In the table below are the density of states near the Fermi level and Fermi velocity of 8 crystals of space group P6_3/mmc. These values were not taken from elsewhere but calculated by us with PBE in FLEUR. Before these calculations, the crystal structures had been relaxed with PBEsol. The mean atomic mass depends only on the formula, so it is not an outcome of the calculations.

| crystal | DOS within 0.2 eV of the Fermi level (states/eV per atom) | mean Fermi velocity (×10⁵ m/s) | mean atomic mass (u) |
|---|---|---|---|
| Al | 0.407 | 12.66 | 26.98 |
| CrP | 0.841 | 2.08 | 41.48 |
| Cu | 0.311 | 10.22 | 63.55 |
| TaC | 0.417 | 6.53 | 96.48 |
| Pd | 2.154 | 2.37 | 106.42 |
| Ag | 0.272 | 13.59 | 107.87 |
| Ir | 1.004 | 5.70 | 192.22 |
| Au | 0.292 | 13.04 | 196.97 |

There is a general tendency for the density of states near the Fermi level to be lower where the Fermi velocity is higher, even if not every crystal follows it. The comparison between Al and Cu runs the other way. Although the Fermi velocity of Al is higher, at 12.66 ×10⁵ m/s against 10.22 ×10⁵ m/s, its density of states near the Fermi level is higher, at 0.407 states/eV per atom against 0.311 states/eV per atom.